**Calculated values of gap between filled and empty levels and maximum atomic spin moment for nitrogen-doped crystals**

Calculations with LDA in SIESTA yield the gap between filled and empty levels and maximum atomic spin moment for 18 nitrogen-doped crystals. These values make up the table. A separate relaxation with PBEsol supplied the crystal structures.

```
crystal      crystal structure                                                             defect  gap between filled and empty levels (eV)  max. spin moment of an atom (μB)
K3AuO                    Pm-3m                                          N-doped, cell of 35 atoms                                     0.000                             1.117
Mg3ZnO4                   Pmm2                                          N-doped, cell of 32 atoms                                     0.000                             0.441
Mg2ZnO3                  P-3m1  N-doped, +3% biaxial strain in the (0001) plane, cell of 24 atoms                                     0.000                             0.527
BaTaAlPbO6               F-43m                                          N-doped, cell of 30 atoms                                     0.000                             0.689
BaSnO3                  I4/mcm                                          N-doped, cell of 30 atoms                                     0.000                             0.661
Ba2ZrSnO6               P4/mmm                                          N-doped, cell of 40 atoms                                     0.000                             0.603
Cs2O                      Pnnm                                          N-doped, cell of 24 atoms                                     0.015                             0.839
Ba2ZrHfO6               P4/mmm                                          N-doped, cell of 30 atoms                                     0.031                             0.732
Ba3Sr3P4O16               C2/m                                          N-doped, cell of 26 atoms                                     0.123                             0.628
SiGeO4                    Cmmm                                          N-doped, cell of 24 atoms                                     0.265                             0.721
GeO2                  P4_2/mnm                                          N-doped, cell of 24 atoms                                     0.357                             0.681
ZrO2                  P4_2/mnm                                          N-doped, cell of 24 atoms                                     0.393                             0.636
LiTaO3                    Cmcm                                          N-doped, cell of 30 atoms                                     0.469                             0.740
TaNbO5                  Pmc2_1                                          N-doped, cell of 28 atoms                                     0.507                             0.617
SnO2                    rutile   N-doped, +2% biaxial strain in the (001) plane, cell of 24 atoms                                     0.562                             0.850
HfTi3O8                   C222                                          N-doped, cell of 36 atoms                                     0.581                             0.688
Pt3Se5S                      –                                   N-doped, sheet, cell of 36 atoms                                     0.644                             0.675
TaAlO4                    C2/m                                          N-doped, cell of 36 atoms                                     0.689                             0.675
```

N-doped GeO2 and N-doped Pt3Se5S match closely in maximum atomic spin moment, at 0.681 μB and 0.675 μB respectively. Their gaps between filled and empty levels, 0.357 eV and 0.644 eV, do not. The gap between filled and empty levels does not follow the maximum atomic spin moment in any evident way. A mean gap between filled and empty levels of 0.031 eV holds for the 5 crystals that contain barium. The rest have a mean of 0.345 eV.